# Crystals of space group P6_3/m compared by formation energy, mean nearest-neighbour distance and band gap

Here we look at 7 crystals of space group P6_3/m. For each one, the table gives the formation energy, mean nearest-neighbour distance and band gap, calculated with PBE+D3(BJ) using VASP.

\begin{tabular}{lrrr}
\hline
crystal & formation energy (eV/atom) & mean nearest-neighbour distance (Å) & band gap (eV) \\
\hline
Ge3N4 & -0.07 & 1.86 & 1.766 \\
Si3Bi2O9 & -2.32 & 1.71 & 3.515 \\
Si3As2O9 & -2.22 & 1.66 & 4.841 \\
La2Si3O9 & -3.17 & 1.74 & 4.492 \\
Si3N4 & -1.22 & 1.73 & 4.307 \\
Sr3GaN3 & -0.75 & 2.19 & 0.605 \\
Si3Sb2O9 & -2.32 & 1.69 & 4.083 \\
\hline
\end{tabular}

Crystals with a larger band gap mostly have a smaller mean nearest-neighbour distance. La2Si3O9 and Si3Bi2O9 go against this. With 4.492 eV, La2Si3O9 has the larger band gap (for Si3Bi2O9 it is 3.515 eV), but the mean nearest-neighbour distance of La2Si3O9, 1.74 Å, is larger than that of Si3Bi2O9, 1.71 Å. For Si3As2O9 4.841 eV, Si3Sb2O9 4.083 eV, Si3Bi2O9 3.515 eV, where one element moves down its group and the rest stays the same, the band gap drops from each crystal to the next.

As a rule, PBE+D3(BJ) gives band gaps that are smaller than measured.